The table below covers 17 point defects in crystals that contain selenium and gives the maximum shift of a host atom, outward shift of the neighbours and defect formation energy of each. PBE+D3(BJ) calculations in VASP supply every value.

```
crystal      crystal structure                                                defect  max. shift of a host atom (Å)  mean outward shift of neighbours (Å)  defect formation energy (eV)
Mo2SeS3                   P3m1   Mo vacancy (next to 3 S and 3 Se), cell of 23 atoms                           0.10                                  −0.1                          5.81
Nb2WMoSe8                 Pmm2            Nb vacancy (site 2 of 2), cell of 23 atoms                           0.04                                   0.0                          5.23
SnSeS                     P3m1   Sn vacancy (next to 3 S and 3 Se), cell of 35 atoms                           0.38                                  −0.1                          5.03
TiMoSe4                  P-6m2                          Ti vacancy, cell of 23 atoms                           0.05                                   0.0                          4.69
NbW2MoSe8                 Pmm2      Se-on-W antisite (site 2 of 2), cell of 24 atoms                           0.49                                   0.2                          4.67
Nb2SeS3                  P-6m2            Nb vacancy (site 1 of 3), cell of 35 atoms                           0.09                                  −0.1                          4.52
Zr2SeS3                   P3m1                          Se vacancy, cell of 23 atoms                           0.06                                   0.1                          3.34
Ga2In2SeS3                P3m1  In vacancy (next to 1 Ga and 3 Se), cell of 31 atoms                           1.25                                   0.1                          2.55
Ta2NbTe4Se2                 Cm     Se-on-Ta antisite (6-fold site), cell of 27 atoms                           0.48                                   0.0                          2.29
Pt3TeSe5                  P3m1            Se vacancy (site 4 of 5), cell of 35 atoms                           0.24                                   0.0                          1.94
BiSb3Te4Se2                 Pm  Te vacancy (next to 1 Bi and 5 Sb), cell of 29 atoms                           0.46                                  −0.1                          1.72
Sc3Se3N                  P-62m                           N vacancy, cell of 27 atoms                           0.22                                   0.2                          1.49
Bi2Sb2Te5Se                R3m     Se-on-Bi antisite (site 2 of 2), cell of 30 atoms                           0.28                                  −0.1                          1.35
Mo2TeSe3                  P3m1     Te-on-Se antisite (site 3 of 3), cell of 24 atoms                           0.05                                   0.0                          0.67
NbMoSe2S2                 P3m1                   Mo-on-Nb antisite, cell of 24 atoms                           0.04                                   0.0                          0.45
Sb2TeSe2                  R-3m                   Te-on-Se antisite, cell of 35 atoms                           0.06                                   0.1                          0.23
TaMoSe3S                  P3m1      S-on-Se antisite (site 1 of 3), cell of 24 atoms                           0.03                                   0.0                         −0.65
```

The table's highest defect formation energy belongs to the Mo vacancy in Mo2SeS3 (5.81 eV), its lowest to the S-on-Se antisite in TaMoSe3S (−0.65 eV). Knowing the maximum shift of a host atom of a crystal here tells little about its defect formation energy. The defects are neutral, and their energies refer to atoms exchanged with the pure elements.